## Table of calculated ionisation energy and minimum direct gap: films with (001) faces

Below are 7 films with (001) faces, each with its ionisation energy and minimum direct gap as calculated with PBE in CP2K 2026.2. The crystal structures come from a prior relaxation with PBEsol.

| crystal | crystal structure | film | ionisation energy (eV) | minimum direct gap (eV) |
|---|---|---|---|---|
| LiMgN(001) | Pnma | 10.0 Å | 2.84 | 0.63 |
| TaInSe2S2(001) | P2_1/c | 6.3 Å | 5.72 | 1.02 |
| AlGaO3(001) | C2/m | 22.2 Å | 6.78 | 1.97 |
| YNbO4(001) | P2_1 | 5.3 Å | 3.56 | 2.71 |
| MgTa2O6(001) | P4_2/mnm | 13.8 Å | 7.51 | 2.74 |
| Al2O3(001) | C2/m | 16.4 Å | 6.78 | 2.81 |
| ZrGeO4(001) | I4_1/a | 10.5 Å | 7.50 | 3.90 |

The largest minimum direct gap belongs to ZrGeO4(001) (3.90 eV), the smallest to LiMgN(001) (0.63 eV). Crystals with a higher ionisation energy mostly have a larger minimum direct gap as well. TaInSe2S2(001) departs from this tendency: its ionisation energy is higher than that of YNbO4(001) (5.72 eV against 3.56 eV), yet its minimum direct gap is smaller (1.02 eV against 2.71 eV).